Crystals of three elements: elastic constant C44 and elastic constant C13

The following table gives the elastic constant C44 and elastic constant C13 of 14 crystals of three elements. The values are results of PET-OMat-S calculations carried out in UPET. Only the mean atomic mass is not a computed value. It is given by the formula of each crystal.

| crystal | mean atomic mass (u) | C44 (GPa) | C13 (GPa) |
|---|---|---|---|
| CrMo3N4 (P-3m1) | 49.5 | 203.6 | 193 |
| CoNiRu2 (P3m1) | 79.9 | 97.2 | 133 |
| Ti2TaN3 (R32) | 53.1 | 161.3 | 131 |
| ScGaN2 (P4/mmm) | 35.7 | 141.3 | 122 |
| CrMoC2 (P4/mmm) | 43.0 | 95.5 | 118 |
| Ni2CuSn (P-6m2) | 74.9 | 53.2 | 100 |
| Cr3Al4C6 (R-3m) | 25.8 | 116.3 | 91 |
| Cu2AuSn3 (P-3m1) | 113.4 | 30.9 | 56 |
| In4NiAu (P4/mmm) | 119.2 | 28.7 | 45 |
| SrTiGa4 (P6/mmm) | 69.1 | 37.4 | 41 |
| InPdSn2 (P-3m1) | 114.7 | 16.1 | 39 |
| MgHgS2 (R3m) | 72.3 | 15.2 | 34 |
| Li4SeS (R-3m) | 23.1 | 27.2 | 19 |
| Pb5Te4S (I4/mmm) | 157.8 | 10.8 | 12 |

Sorting the table by elastic constant C13 shows the elastic constant C44 increasing for the most part. CoNiRu2 and ScGaN2 do not fit the pattern. With 133 GPa, CoNiRu2 has a higher elastic constant C13 than ScGaN2 with 122 GPa, yet the elastic constant C44 of CoNiRu2 (97.2 GPa) is lower than that of ScGaN2 (141.3 GPa).

The 3 crystals that contain nitrogen have a mean elastic constant C44 of 168.7 GPa, the remainder one of 48.0 GPa. Of the crystals in the table, CrMo3N4 has the highest elastic constant C44, at 203.6 GPa, and Pb5Te4S the lowest, at 10.8 GPa.